I've put the formation energy and band gap of 11 crystals of four elements into the table below. The figures come from HSE06 calculations run in the unnamed code.

| crystal | structure | formation energy (eV/atom) | band gap (eV) |
|---|---|---|---|
| SiGe2SnO8 | Immm | -1.880 | 4.153 |
| Ba3ZrTi2O9 | P-3m1 | -3.290 | 3.642 |
| ZnAlNO | Pca2_1 | -1.573 | 3.640 |
| TiZn2PbO6 | R3 | -1.749 | 3.401 |
| Al2GaAg3S6 | P31m | -0.715 | 2.451 |
| ZrHf2SiC4 | P3m1 | -0.239 | 1.772 |
| LaBiTeO2 | I4mm | -1.990 | 1.417 |
| Mg4CdHg5Te10 | C2 | -0.610 | 1.202 |
| InCdAgSe3 | Cm | -0.610 | 0.737 |
| SrCaLiPt | Cm | -0.525 | 0.000 |
| SrCa5Li3Pt3 | Cm | -0.526 | 0.000 |

Of all the crystals here, ZrHf2SiC4 has the highest formation energy (-0.239 eV/atom) and Ba3ZrTi2O9 the lowest (-3.290 eV/atom). There is a general tendency for the formation energy to be lower where the band gap is larger.

ZnAlNO has a larger band gap than LaBiTeO2 (3.640 eV against 1.417 eV), but its formation energy, -1.573 eV/atom, is higher than that of LaBiTeO2, -1.990 eV/atom. Averaged over the 5 crystals that contain oxygen, the formation energy is -2.096 eV/atom. For the others it is -0.537 eV/atom. The band gap hardly differs between Ba3ZrTi2O9 (3.642 eV) and ZnAlNO (3.640 eV), whereas the formation energy does: -3.290 eV/atom for Ba3ZrTi2O9, -1.573 eV/atom for ZnAlNO.